Boron vacancies: defect formation energy and density of states near the Fermi level

For 14 boron vacancies, defect formation energy and density of states near the Fermi level as calculated with PBEsol using GPAW.

```
crystal   crystal structure                                     defect  defect formation energy (eV)  DOS within 0.4 eV of the Fermi level (states/eV per atom)
NbFeB                 P-62m  B vacancy (6-fold site), cell of 26 atoms                           2.0                                                      0.528
Ti2SnB             P6_3/mmc                B vacancy, cell of 31 atoms                           2.0                                                      0.489
CaZrPt6B               P4mm                B vacancy, cell of 35 atoms                           1.2                                                      0.299
WMoB4                 P-3m1  B vacancy (site 4 of 4), cell of 47 atoms                           0.4                                                      0.287
W3MoB8                 P3m1  B vacancy (site 8 of 8), cell of 47 atoms                          -0.4                                                      0.281
WB2                P6_3/mmc  B vacancy (site 3 of 3), cell of 47 atoms                           0.1                                                      0.277
MgScB4                 Pmmm  B vacancy (site 2 of 2), cell of 23 atoms                           2.7                                                      0.260
HfB2                 P6/mmm                B vacancy, cell of 23 atoms                           2.2                                                      0.240
MgHfB4                 Pmmm  B vacancy (site 1 of 2), cell of 23 atoms                           2.8                                                      0.237
AlMoB                  Cmcm                B vacancy, cell of 29 atoms                           1.3                                                      0.233
AlBSbAs                Pmm2                B vacancy, cell of 31 atoms                          -0.6                                                      0.204
CaB3C3                  R3m                B vacancy, cell of 27 atoms                           1.1                                                      0.196
Mg2AlB6              P6/mmm  B vacancy (site 1 of 2), cell of 35 atoms                           2.6                                                      0.179
Ga3BAs4                P3m1                B vacancy, cell of 31 atoms                           0.3                                                      0.177
```

In this table, defect formation energy does not follow density of states near the Fermi level in any clear way. Mean density of states near the Fermi level: 0.205 states/eV per atom for the 3 crystals that contain aluminium, 0.297 states/eV per atom for the rest. Density of states near the Fermi level is highest for the B vacancy in NbFeB (0.528 states/eV per atom) and lowest for the B vacancy in Ga3BAs4 (0.177 states/eV per atom). Neutral defects only, with energies taken relative to the pure elements as the source and sink of atoms.